Crystals that contain arsenic: formation energy, density, volume per atom and elastic constant C12

We calculated the formation energy, density, volume per atom and elastic constant C12 for 14 crystals that contain arsenic, using MACE-MPA-0 in MACE, and collected the results in the table that follows.

| crystal | formation energy (eV/atom) | density (g/cm³) | volume per atom (Å³) | C12 (GPa) |
|---|---|---|---|---|
| AlB3As2N2 (P3m1) | −0.2121 | 4.315 | 11.41 | 218 |
| ScPb2AsO6 (Fm-3m) | −1.9145 | 8.253 | 12.68 | 106 |
| AlB2As2P (P3m1) | −0.0466 | 4.028 | 15.76 | 51 |
| Ga2InAsN2 (P3m1) | −0.0850 | 5.922 | 16.69 | 60 |
| Pt4SbAs7 (R3) | −0.4954 | 10.354 | 19.07 | 84 |
| BaCoPdAs2 (I-4m2) | −0.6212 | 6.909 | 21.75 | 26 |
| Al4In3As3P4 (R3m) | −0.3771 | 3.934 | 24.15 | 55 |
| Al2Ga6SbAs7 (P3m1) | −0.3459 | 4.773 | 24.32 | 50 |
| Al5SbAs4 (R3m) | −0.4014 | 3.779 | 24.45 | 52 |
| Ga2AgAsSe2 (I-4m2) | −0.4016 | 5.261 | 25.26 | 24 |
| Ga2SbAs (P-4m2) | −0.2317 | 5.222 | 26.72 | 18 |
| GaIn2As3 (P3m1) | −0.2568 | 5.212 | 27.83 | 37 |
| CsRbAgAsCl6 (F-43m) | −1.3132 | 3.466 | 29.41 | 19 |
| Al4InSb4As (R3m) | −0.1795 | 4.398 | 29.63 | 33 |

Of all the crystals here, the volume per atom is largest for Al4InSb4As (29.63 Å³) and smallest for AlB3As2N2 (11.41 Å³). Looking across the table, a larger volume per atom tends to come with a lower elastic constant C12. An exception is Al5SbAs4: its volume per atom is larger than that of BaCoPdAs2 (24.45 Å³ against 21.75 Å³), yet its elastic constant C12 is higher (52 GPa against 26 GPa).

Whether all of these crystals can be made is not something this kind of calculation shows, and some of them exist only on paper.